### Calculated maximum shift of a host atom and outward shift of the neighbours of point defects in crystals that contain phosphorus

The following entries cover 11 point defects in crystals that contain phosphorus. Their maximum shift of a host atom and outward shift of the neighbours are calculated values, obtained with PBEsol in the unnamed code.

```
crystal,crystal structure,defect,max. shift of a host atom (Å),mean outward shift of neighbours (Å)
Ni2AsP,C2/m,"As vacancy, cell of 31 atoms",0.183,0.138
KMgP,P4/nmm,"Mg vacancy, cell of 23 atoms",0.115,0.088
AlGa5As3P3,Cm,"Al-on-P antisite (site 3 of 3), cell of 36 atoms",0.134,0.085
Cd2AsPSe6,–,"Cd vacancy (site 2 of 2), sheet, cell of 29 atoms",0.339,-0.021
Ga2In6As7P,Pm,"As-on-In antisite (site 4 of 6), cell of 32 atoms",0.132,-0.024
Ga5InP6,Cm,"Ga vacancy (site 3 of 3), cell of 35 atoms",0.312,-0.167
GaInAsP,Pmm2,"Ga vacancy (site 2 of 3), cell of 23 atoms",0.241,-0.176
Al2InP3,P3m1,"P vacancy (next to 3 Al and 1 In), −2.4% biaxial strain in the (0001) plane, cell of 23 atoms",0.827,-0.198
AlIn2As2P,Imm2,"Al vacancy, cell of 29 atoms",0.396,-0.236
AlGaSbP,Cm,"Sb vacancy, −1.5% biaxial strain in the (10-10) plane, cell of 35 atoms",0.680,-0.370
AlGaIn2As2P2,Cm,"In vacancy (site 3 of 4), cell of 31 atoms",0.701,-0.512
```

There is a general tendency for the outward shift of the neighbours to be smaller in crystals with a larger maximum shift of a host atom. The tendency does not hold for the As vacancy in Ni2AsP and the As-on-In antisite in Ga2In6As7P. With a maximum shift of a host atom of 0.183 Å, the As vacancy in Ni2AsP exceeds the As-on-In antisite in Ga2In6As7P (0.132 Å), while its outward shift of the neighbours of 0.138 Å is larger than the -0.024 Å of the As-on-In antisite in Ga2In6As7P. Another exception concerns the Cd vacancy in Cd2AsPSe6 and the Ga vacancy in GaInAsP. Of the two, the Cd vacancy in Cd2AsPSe6 has the larger maximum shift of a host atom, 0.339 Å as opposed to 0.241 Å, whereas its outward shift of the neighbours is larger: -0.021 Å for the Cd vacancy in Cd2AsPSe6 and -0.176 Å for the Ga vacancy in GaInAsP. Averaged over the 5 crystals that contain aluminium, the outward shift of the neighbours is -0.246 Å. The remaining crystals average -0.027 Å.